Below are maximum shift of a host atom, maximum atomic spin moment and outward shift of the neighbours for 9 point defects in crystals that contain oxygen. All values come from r2SCAN+D3(BJ)-ATM calculations run in the unnamed code.

| crystal | crystal structure | defect | max. shift of a host atom (Å) | max. spin moment of an atom (μB) | mean outward shift of neighbours (Å) |
|---|---|---|---|---|---|
| Mg2ZnO3 | P-3m1 | Zn vacancy, cell of 23 atoms | 0.1 | 0.2 | 0.08 |
| Y2Si2O7 | C2/m | Y vacancy, cell of 32 atoms | 0.6 | 0.5 | 0.35 |
| ZrHf2TiO8 | P-42m | Hf vacancy, cell of 47 atoms | 0.3 | 0.5 | 0.22 |
| BaTiO3 | P4mm | Ti vacancy, cell of 39 atoms | 0.2 | 0.6 | 0.18 |
| Zr2HfTiO8 | I-4 | Hf vacancy, cell of 47 atoms | 0.2 | 0.7 | 0.00 |
| Ba2ZrTiO6 | P4mm | Ti vacancy, cell of 39 atoms | 0.2 | 0.8 | 0.13 |
| CaRu2O6 | P-31m | Ca-on-Ru antisite, cell of 27 atoms | 0.3 | 1.6 | 0.31 |
| LiRuBi2O6 | P2_1/c | Li vacancy, cell of 39 atoms | 0.2 | 1.6 | 0.08 |
| Ca2VO3 | C2/m | O vacancy (next to 3 Ca and 3 V), cell of 47 atoms | 0.1 | 2.3 | 0.00 |

In general, the maximum shift of a host atom increases with the outward shift of the neighbours, though not in every case. The trend does not always hold. The Zn vacancy in Mg2ZnO3 has a larger outward shift of the neighbours than the Hf vacancy in Zr2HfTiO8 (0.08 Å against 0.00 Å), yet its maximum shift of a host atom is smaller: 0.1 Å compared with 0.2 Å.